For this exercise we took 9 films that contain hydrogen and calculated their electron affinity and band gap with r2SCAN, using VASP. The results are in the table.

| crystal | crystal structure | film | electron affinity (eV) | band gap (eV) |
|---|---|---|---|---|
| CaGaGeH(11-20) | P3m1 | 6.2 Å | 3.7 | 0.48 |
| SrGaSiH(11-20) | P3m1 | 8.3 Å | 3.3 | 0.72 |
| YH2Cl(11-20) | P6/mmm | 7.6 Å | 3.2 | 2.31 |
| SrCaOsH6(110) | F-43m | 5.2 Å | 1.5 | 2.46 |
| LiHC2O2(010) | P-1 | 4.7 Å | 3.2 | 3.25 |
| NaHO(010) | P2_1/m | 8.4 Å | 1.2 | 3.27 |
| CaH2(010) | Pnma | 5.4 Å | 0.8 | 3.90 |
| Li2HCl(11-20) | R-3m | 11.6 Å | 1.4 | 4.25 |
| KHF2(100) | I4/mcm | 11.2 Å | 0.9 | 7.81 |

The band gap was largest for KHF2(100) at 7.81 eV and smallest for CaGaGeH(11-20) at 0.48 eV. The electron affinity and the band gap tended to move in opposite directions. Crystals whose electron affinity was larger mostly had a band gap that was smaller. Not all crystals followed this. Compared with SrCaOsH6(110), LiHC2O2(010) had a larger electron affinity, 3.2 eV against 1.5 eV, and still a larger band gap, 3.25 eV against 2.46 eV.